### Table of static permittivity, maximum zone-centre phonon frequency without LO shift, band gap and refractive index for crystals of space group F-43m

Below are the static permittivity, maximum zone-centre phonon frequency without LO shift, band gap and refractive index of 8 crystals of space group F-43m. None of these numbers are measured. They come from PBEsol calculations done in Quantum ESPRESSO 7.5.

| crystal | static relative permittivity | max. phonon at Γ, no LO shift (cm⁻¹) | band gap (eV) | long-wavelength refractive index |
|---|---|---|---|---|
| NaBH4 | 7 | 2397 | 6.258 | 1.639 |
| Si5GeN8 | 13 | 961 | 3.414 | 2.345 |
| TiSi5N8 | 15 | 983 | 3.146 | 2.573 |
| HfSi5N8 | 15 | 1062 | 3.140 | 2.487 |
| KBaZrNbO6 | 124 | 836 | 2.297 | 2.314 |
| Si4GePbN8 | 15 | 973 | 1.891 | 2.596 |
| Mg4SiPbO8 | 12 | 738 | 1.736 | 1.991 |
| MgZnAl4Se8 | 12 | 376 | 1.587 | 2.768 |

The band gap and the maximum zone-centre phonon frequency without LO shift broadly move together here. A larger band gap usually means a higher maximum zone-centre phonon frequency without LO shift, though not in every case. The trend does not hold everywhere. Si5GeN8 has a larger band gap than HfSi5N8 (3.414 eV vs. 3.140 eV), and still its maximum zone-centre phonon frequency without LO shift (961 cm⁻¹) is lower than that of HfSi5N8 (1062 cm⁻¹). The maximum zone-centre phonon frequency without LO shift is highest for NaBH4, with 2397 cm⁻¹, and lowest for MgZnAl4Se8, with 376 cm⁻¹.